The values of formation energy, net spin moment per atom and band gap on the k-point mesh shown here for 13 crystals that contain germanium come from PBE+U calculations carried out in VASP 6.6.1. Zero stands for any gap under 0.1 eV.

```
crystal	formation energy (eV/atom)	net moment per atom (μB)	gap on the k-point mesh (eV)
VAgGeO5 (C2/c)	-1.78	0.0	0.45
Gd3Os2Ge3 (Cmcm)	-0.58	0.0	0.00
EuNi3Ge2 (P6/mmm)	-0.40	1.2	0.00
MnFeGeO4 (Imma)	-1.95	0.0	1.04
BaFe2Ge2O8 (P-3c1)	-2.19	0.0	3.29
Gd2IrGe3 (P6_3/mmc)	-0.76	0.0	0.00
GdCr6Ge6 (P6/mmm)	-0.17	0.5	0.00
Eu3Pd6Ge2 (Im-3m)	-0.66	2.0	0.00
CsGdGeS4 (P2_12_12_1)	-1.56	1.0	2.41
NaNiGeO4 (P2_12_12_1)	-1.63	0.0	1.99
Eu2Ge5N8 (Pmn2_1)	-0.53	0.9	1.06
GdZn2Ge (Pnma)	-0.34	0.0	0.00
Y3Fe5GeO14 (P3)	-2.48	0.2	2.36
```

In this set, Y3Fe5GeO14 has the lowest formation energy, at -2.48 eV/atom, and GdCr6Ge6 the highest formation energy, at -0.17 eV/atom. Broadly speaking, crystals whose formation energy is higher mostly have a smaller band gap on the k-point mesh. Comparing CsGdGeS4 and MnFeGeO4 shows an exception. The formation energy is higher for CsGdGeS4 (-1.56 eV/atom) than for MnFeGeO4 (-1.95 eV/atom). The band gap on the k-point mesh, however, is larger for CsGdGeS4 (2.41 eV) than for MnFeGeO4 (1.04 eV).